**Mean nearest-neighbour distance, formation energy and density of states near the Fermi level of crystals that contain niobium**

In the table, 9 crystals that contain niobium are given with their mean nearest-neighbour distance, formation energy and density of states near the Fermi level, which were obtained from TM calculations in VASP. Mean atomic masses are taken from the formulas and are not results of the calculations.

| crystal | mean nearest-neighbour distance (Å) | formation energy (eV/atom) | DOS within 0.2 eV of the Fermi level (states/eV per atom) | mean atomic mass (u) |
|---|---|---|---|---|
| TiNbN2 (Pmm2) | 2.1772 | -1.376 | 0.6 | 42 |
| NbPt (Pmma) | 2.7763 | -0.637 | 0.8 | 144 |
| NbAlCo2 (Heusler) | 2.5595 | -0.472 | 0.2 | 59 |
| HfNbN2 (Pmm2) | 2.2452 | -1.370 | 0.6 | 75 |
| TaNbN2 (Pmma) | 2.2041 | -1.228 | 0.2 | 75 |
| NbVN2 (Pmm2) | 2.1312 | -1.229 | 0.1 | 43 |
| NbCo2Ag (Heusler) | 2.5881 | 0.153 | 0.4 | 80 |
| Ta2NbVN4 (Pmm2) | 2.1720 | -1.240 | 0.1 | 70 |
| Nb2W (I4/mmm) | 2.7861 | -0.032 | 1.0 | 123 |

A nearly equal mean nearest-neighbour distance (2.1772 Å and 2.1720 Å) does not imply a similar density of states near the Fermi level, as is seen for TiNbN2 and Ta2NbVN4, with 0.6 states/eV per atom and 0.1 states/eV per atom. A tendency can be seen for the density of states near the Fermi level to be higher in crystals whose mean nearest-neighbour distance is larger. NbAlCo2 and TiNbN2 go against this. Although the mean nearest-neighbour distance of NbAlCo2 (2.5595 Å) is larger than that of TiNbN2 (2.1772 Å), a lower density of states near the Fermi level is obtained for NbAlCo2: 0.2 states/eV per atom against 0.6 states/eV per atom.